## Films with (11-20) faces and their ionisation energy, electron affinity and band gap

The ionisation energy, electron affinity and band gap of 12 films with (11-20) faces were computed with vdW-DF2 in SIESTA 5.4.2. The table collects the results. Before these calculations, the structures were relaxed with PBE.

```
crystal          crystal structure   film  ionisation energy (eV)  electron affinity (eV)  band gap (eV)
K2HCl(11-20)                  R-3m  6.4 Å                     4.0                     0.9           3.04
MnCdTe2(11-20)                 R3m  4.6 Å                     4.8                     4.2           0.59
ZnGeSeC(11-20)                 R3m  7.1 Å                     5.1                     4.5           0.55
B2PN(11-20)                    R3m  8.7 Å                     5.2                     4.5           0.68
MgSnN2(11-20)                 P3m1  8.6 Å                     5.3                     5.0           0.24
Ga2SbAs(11-20)                P3m1  4.2 Å                     5.3                     3.8           1.48
Ga2PN(11-20)                  P3m1  7.1 Å                     5.6                     4.6           1.01
Al5As3P2(11-20)                R3m  8.0 Å                     5.6                     4.1           1.54
Na3ICl2(11-20)               P-3m1  8.5 Å                     5.7                     2.5           3.21
KCaCO3F(11-20)               P-6m2  5.2 Å                     5.8                     1.9           3.92
ZnGeN2(11-20)                  R3m  6.4 Å                     5.9                     5.2           0.70
LiNbO3(11-20)                  R3c  5.2 Å                     7.1                     3.8           3.28
```

Where the band gap is larger, the electron affinity is usually smaller. The tendency does not hold for Ga2PN(11-20) and MnCdTe2(11-20). Although the band gap of Ga2PN(11-20) is larger (1.01 eV against 0.59 eV), its electron affinity is larger (4.6 eV against 4.2 eV).